Results for crystals that contain palladium: bulk modulus, transverse speed of sound and mean nearest-neighbour distance

Below are 16 crystals that contain palladium with their bulk modulus, transverse speed of sound and mean nearest-neighbour distance, each calculated in UPET using PET-OMat-S.

```
crystal       structure  bulk modulus (GPa)  transverse speed of sound (km/s)  mean nearest-neighbour distance (Å)
Pd4Se3S5             R3               85.50                             1.399                               2.3003
Cu3Au4PdSn4        C2/m               91.60                             1.442                               2.7188
AgPd2Sn          P4/mmm              121.81                             1.747                               2.8561
Sr2PdPt3           R-3m              103.80                             1.935                               2.9445
PdPt3Ge4             Pm              137.27                             1.939                               2.5125
Pd3Sn        Cu3Au type              145.79                             2.258                               2.8562
MnCoPd2            C2/m              139.11                             2.472                               2.6660
Ni2Pd              C2/c              188.59                             2.563                               2.5408
CoPdPtW            Pmmm              241.28                             2.572                               2.6923
FeCoCuPd           Pmmm              161.33                             2.643                               2.5454
CoPdSi2            P2_1              182.35                             2.687                               2.4004
Ni6PdPt          P4/mmm              196.58                             2.739                               2.5721
ZrPdSi2          Pmn2_1              143.53                             2.825                               2.5892
Fe6CoPd            Amm2              171.49                             2.903                               2.4798
NiPdPtRu3          Pmm2              243.98                             3.014                               2.5702
Ni2PdIrSi4           Pm              169.81                             3.096                               2.3535
```

Crystals with a higher transverse speed of sound tend to have a higher bulk modulus as well. Compare ZrPdSi2 with Ni2Pd: the transverse speed of sound of ZrPdSi2 is higher at 2.825 km/s (against 2.563 km/s), but its bulk modulus of 143.53 GPa is lower than the 188.59 GPa of Ni2Pd. The bulk modulus is highest for NiPdPtRu3, at 243.98 GPa, and lowest for Pd4Se3S5, at 85.50 GPa.